Shear modulus, band gap, Poisson's ratio and transverse speed of sound for crystals of space group Cmcm, as calculated

The following table holds 11 crystals of space group Cmcm. For each of them the shear modulus, band gap, Poisson's ratio and transverse speed of sound were calculated with PBEsol, and the program used was the unnamed code.

| crystal | shear modulus (GPa) | band gap (eV) | Poisson's ratio | transverse speed of sound (km/s) |
|---|---|---|---|---|
| Hf3AlN | 103.9 | 0.00 | 0.235 | 2.98 |
| Si | 46.4 | 0.40 | 0.261 | 4.63 |
| TiV2C | 123.4 | 0.00 | 0.273 | 4.54 |
| Ca2AuN | 35.3 | 0.00 | 0.274 | 2.36 |
| ThAl | 34.0 | 0.00 | 0.302 | 2.02 |
| YBiSeO2 | 34.8 | 1.45 | 0.320 | 2.12 |
| MgZr2O5 | 60.0 | 4.34 | 0.324 | 3.67 |
| ThAl2Pt | 43.1 | 0.00 | 0.337 | 2.07 |
| MgAu2P | 23.3 | 0.00 | 0.363 | 1.50 |
| Cs2PbO3 | 10.1 | 1.60 | 0.387 | 1.24 |
| V3Mo | 46.7 | 0.00 | 0.400 | 2.47 |

There is a tendency for the transverse speed of sound and the shear modulus to rise together: crystals with a higher transverse speed of sound usually have a higher shear modulus. Si and Hf3AlN go against the tendency. Although the transverse speed of sound of Si is higher (4.63 km/s versus 2.98 km/s), its shear modulus is lower than that of Hf3AlN (46.4 GPa versus 103.9 GPa).